The table lists the densities of states near the Fermi level of 13 crystals of space group Pnnm, calculated with PBEsol in FLEUR. The mean atomic mass needs no calculation, since it follows from each formula.

```
crystal  DOS within 0.2 eV of the Fermi level (states/eV per atom)  mean atomic mass (u)
MnS2                                                          0.27                  39.7
CoAs2                                                         0.31                  69.6
FeB4                                                          0.33                  19.8
CuPtGe2                                                       0.34                 101.0
PtGe2                                                         0.35                 113.4
CuIrGe2                                                       0.36                 100.3
TiMoN2                                                        0.39                  43.0
HfMoN2                                                        0.42                  75.6
NbMoN2                                                        0.44                  54.2
VMoN2                                                         0.48                  43.7
CrSb2                                                         0.55                  98.5
CoNiSn2                                                       0.59                  88.8
RhS2                                                          0.71                  55.7
```

Density of states near the Fermi level and mean atomic mass do not appear to be linked in any clear way here. RhS2 and MnS2 mark the two ends of the range in density of states near the Fermi level, with 0.71 states/eV per atom and 0.27 states/eV per atom.